This table records the defect formation energy and maximum shift of a host atom calculated for 10 point defects in crystals that contain molybdenum. MACE was used with MACE-MPA-0 throughout.

| crystal | crystal structure | defect | defect formation energy (eV) | max. shift of a host atom (Å) |
|---|---|---|---|---|
| WMo3C4 | Pmm2 | Mo vacancy (site 2 of 2), cell of 31 atoms | 4.28 | 0.09 |
| TiMoN2 | P-3m1 | H interstitial, +0.5% biaxial strain in the (0001) plane, cell of 37 atoms | 1.42 | 0.11 |
| Ru6WMo | P-6m2 | N interstitial, cell of 25 atoms | 0.77 | 0.11 |
| MoAsP | Cm | Mo interstitial, cell of 37 atoms | 1.88 | 0.33 |
| Cs2MoCl6 | Fm-3m | Cs interstitial, cell of 37 atoms | −2.12 | 1.77 |
| MoP | P6_3/mmc | P-on-Mo antisite (site 2 of 2), cell of 32 atoms | 4.79 | 0.05 |
| NbMo | Cmmm | Nb vacancy, cell of 31 atoms | 3.14 | 0.06 |
| MoSiGe | I4mm | Ge-on-Mo antisite, cell of 27 atoms | 3.64 | 0.12 |
| CrMo3N4 | P-6m2 | Mo vacancy (site 2 of 2), cell of 31 atoms | 1.04 | 0.17 |
| Pt6WMo2 | C2/m | Pt vacancy (next to 5 Mo and 7 Pt), cell of 26 atoms | 2.23 | 0.08 |

Where the defect formation energy was higher, the maximum shift of a host atom was usually smaller. The Mo interstitial in MoAsP and the N interstitial in Ru6WMo went against this. With a defect formation energy of 1.88 eV, the Mo interstitial in MoAsP exceeded the N interstitial in Ru6WMo, at 0.77 eV, yet the maximum shift of a host atom of the Mo interstitial in MoAsP was 0.33 Å and thus larger than the 0.11 Å of the N interstitial in Ru6WMo. Of the crystals in the table, the Cs interstitial in Cs2MoCl6 had the largest maximum shift of a host atom, at 1.77 Å, and the P-on-Mo antisite in MoP the smallest, at 0.05 Å.

Energies of the defects, all neutral, were given for atoms exchanged with the pure elements.